# Computed ionisation energy, electron affinity and minimum direct gap for a set of films with (11-20) faces

For 9 films with (11-20) faces, the ionisation energy, electron affinity and minimum direct gap were calculated with TPSS using VASP 6.6.1, and the results are gathered in the following table. The geometries were not relaxed anew here, but taken from an earlier relaxation with r2SCAN.

```
crystal          crystal structure    film  ionisation energy (eV)  electron affinity (eV)  minimum direct gap (eV)
Cs2O(11-20)                   R-3m  12.4 Å                     2.0                    1.05                    1.036
K2PtC2(11-20)                P-3m1   7.6 Å                     2.5                    2.11                    0.397
NaSnP(11-20)                P6_3mc   7.9 Å                     3.7                    2.57                    1.105
SnPbTeSe(11-20)                R3m   8.8 Å                     4.5                    3.58                    1.079
TiSi3C4(11-20)                P3m1   7.8 Å                     4.6                    3.76                    0.837
Al4GaSb5(11-20)                R3m   8.7 Å                     4.8                    4.04                    1.212
AlBN2(11-20)                  P3m1   4.3 Å                     4.9                    2.82                    2.202
Ga2AsP(11-20)                  R3m  11.8 Å                     5.1                    4.04                    1.541
Cd2TeSe(11-20)                P3m1   6.7 Å                     5.6                    3.75                    1.881
```

- Looking across the table, the ionisation energy is mostly higher where the electron affinity is larger, even if this does not hold for every pair of crystals.
- Al4GaSb5(11-20) runs against this tendency: its electron affinity of 4.04 eV is larger than that of Cd2TeSe(11-20) (3.75 eV), yet its ionisation energy, 4.8 eV, is lower than the 5.6 eV found for Cd2TeSe(11-20).
- The comparison of TiSi3C4(11-20) with AlBN2(11-20) gives a further exception. Here the larger electron affinity belongs to TiSi3C4(11-20) (3.76 eV, against 2.82 eV for AlBN2(11-20)), while the ionisation energy of TiSi3C4(11-20), at 4.6 eV, is lower than the 4.9 eV found for AlBN2(11-20).